The table lists density of states near the Fermi level and work function for 12 films with (10-10) faces, calculated with PBE in GPAW. The crystal structures had been relaxed with PBEsol before these calculations.

| crystal | crystal structure | film | DOS within 0.2 eV of the Fermi level (states/eV per atom) | work function (eV) |
|---|---|---|---|---|
| Ag(10-10) | hcp | 9.9 Å | 0.29 | 4.40 |
| Zr(10-10) | hcp | 13.8 Å | 1.27 | 3.77 |
| SiC(10-10) | NiAs type | 9.9 Å | 0.40 | 5.97 |
| Pt2Ge(10-10) | P-62m | 17.6 Å | 0.27 | 5.00 |
| TaN(10-10) | NiAs type | 12.5 Å | 0.29 | 4.38 |
| FeCo(10-10) | R-3m | 3.6 Å | 1.07 | 3.49 |
| WMo2(10-10) | CdI2 type | 15.4 Å | 0.64 | 4.06 |
| ZrN(10-10) | – | 11 Å, N at the surface | 0.41 | 3.95 |
| Ta2VN3(10-10) | – | 8 Å, V at the surface | 0.62 | 3.21 |
| Hf2TiC3(10-10) | P-3m1 | 11.1 Å | 0.45 | 3.58 |
| Ti3Be2Ga(10-10) | P-3m1 | 3.7 Å | 1.18 | 3.59 |
| TaC(10-10) | P6_3mc | 14.7 Å | 0.36 | 4.73 |

In most pairs, the crystal with the higher density of states near the Fermi level has the smaller work function. Zr(10-10) and Ta2VN3(10-10) go against this. The density of states near the Fermi level is 1.27 states/eV per atom for Zr(10-10) and 0.62 states/eV per atom for Ta2VN3(10-10), while the work function is 3.77 eV for Zr(10-10) and 3.21 eV for Ta2VN3(10-10), so Zr(10-10) has the larger work function despite its higher density of states near the Fermi level. For the work function, the two ends of the table are Ta2VN3(10-10) at 3.21 eV and SiC(10-10) at 5.97 eV. For the 3 crystals that contain carbon, the mean work function is 4.76 eV. For all other crystals it is 3.98 eV.